# Table of calculated volume per atom, Drude plasma energy, density and basal-plane product of resistivity and mean free path: crystals of space group P4/mmm that contain bismuth

We calculate the volume per atom, Drude plasma energy, density and basal-plane product of resistivity and mean free path of 7 crystals of space group P4/mmm that contain bismuth with PBEsol, using VASP 6.6.1, and collect the values in the table below.

\begin{tabular}{lrrrr}
\hline
crystal & volume per atom (Å³) & Drude plasma energy (eV) & density (g/cm³) & basal-plane product of resistivity and mean free path (×10⁻¹⁶ Ω m²) \\
\hline
LiBi & 22.985 & 8.6 & 7.8 & 8.285 \\
InBi & 28.625 & 7.9 & 9.4 & 8.665 \\
BaPd2Bi2 & 26.626 & 4.3 & 9.6 & 19.749 \\
NaBi & 27.795 & 7.3 & 6.9 & 9.570 \\
AuBi & 22.953 & 8.5 & 14.7 & 8.717 \\
RbBi & 35.252 & 5.9 & 6.9 & 12.431 \\
AgBi & 23.335 & 7.9 & 11.3 & 8.946 \\
\hline
\end{tabular}

Crystals with a larger basal-plane product of resistivity and mean free path mostly have a lower Drude plasma energy. The tendency does not hold between AuBi and InBi: the basal-plane product of resistivity and mean free path is 8.717 ×10⁻¹⁶ Ω m² for AuBi and 8.665 ×10⁻¹⁶ Ω m² for InBi, but the Drude plasma energy is 8.5 eV for AuBi and 7.9 eV for InBi, so AuBi has the higher Drude plasma energy. Of all entries, BaPd2Bi2 reaches the largest basal-plane product of resistivity and mean free path (19.749 ×10⁻¹⁶ Ω m²), while LiBi shows the smallest (8.285 ×10⁻¹⁶ Ω m²).